## Calculated minimum direct gaps for crystals that contain oxygen

We calculated the minimum direct gaps of 12 crystals that contain oxygen with BLYP, using Quantum ESPRESSO 7.5, and collected the results in the table below. All calculations used structures previously relaxed with PBEsol. Values of the mean atomic mass were taken from the formula of each crystal rather than from the calculations.

| crystal | structure | minimum direct gap (eV) | mean atomic mass (u) |
|---|---|---|---|
| Sc2ZrPbO6 | P2_1/c | 0.83 | 48.43 |
| ZnO | wurtzite | 0.92 | 40.69 |
| ZrSO | P-4m2 | 1.52 | 46.43 |
| ZnTeO4 | F-43m | 1.71 | 42.83 |
| LaScPbO4 | I4mm | 2.20 | 65.01 |
| ScIn3O6 | R3 | 2.39 | 48.54 |
| V2Pb3O8 | C2 | 2.80 | 65.50 |
| Sr2ZrSnO6 | Pmm2 | 3.09 | 48.12 |
| Si2SnO6 | C222 | 3.35 | 30.10 |
| CaZr2PbO6 | Pmm2 | 3.40 | 52.57 |
| Ba2TaAlO6 | Fm-3m | 3.75 | 57.86 |
| Mg2SiO4 | spinel | 5.32 | 20.10 |

The minimum direct gap ranged from 0.83 eV for Sc2ZrPbO6 to 5.32 eV for Mg2SiO4. Within this set of crystals, the minimum direct gap showed no clear dependence on the mean atomic mass.